The table below lists the densities of states near the Fermi level of 18 crystals that contain vanadium, calculated with PBEsol in Elk. Unlike the other columns, the mean atomic mass comes from the chemical formula, not from the calculations.

```
crystal	structure	mean atomic mass (u)	DOS within 0.2 eV of the Fermi level (states/eV per atom)
VAlOs2	Heusler	114.6	0.275
Hf2VC3	I4/mmm	74.0	0.375
ZrVC2	P4/mmm	41.5	0.470
VZn3	Cu3Au type	61.8	0.475
TaVWC3	P3m1	75.3	0.477
V3WC4	Pm-3m	48.1	0.532
ZrV2Si2	I4/mmm	49.9	0.542
V2N	P-31m	38.6	0.543
VIr3	Cu3Au type	156.9	0.564
Ti2TaVSi4	Pmmm	55.0	0.575
VSi2	P6_222	35.7	0.580
Ti2V2Si3Ge	Pmm2	44.3	0.646
TiNbV2Si4	Pmmm	44.4	0.669
VPt2	Immm	147.0	0.678
V3Ir	Pm-3n	86.3	0.687
ZrV3N4	Pm-3m	37.5	0.824
VGa2	P6_422	63.5	0.860
VMoSi	half-Heusler	58.3	1.132
```

Among these crystals, VAlOs2 has the lowest density of states near the Fermi level (0.275 states/eV per atom) and VMoSi the highest (1.132 states/eV per atom). In this table, mean atomic mass and density of states near the Fermi level show no clear relation. The 4 crystals that contain carbon have a mean density of states near the Fermi level of 0.464 states/eV per atom, the others one of 0.646 states/eV per atom.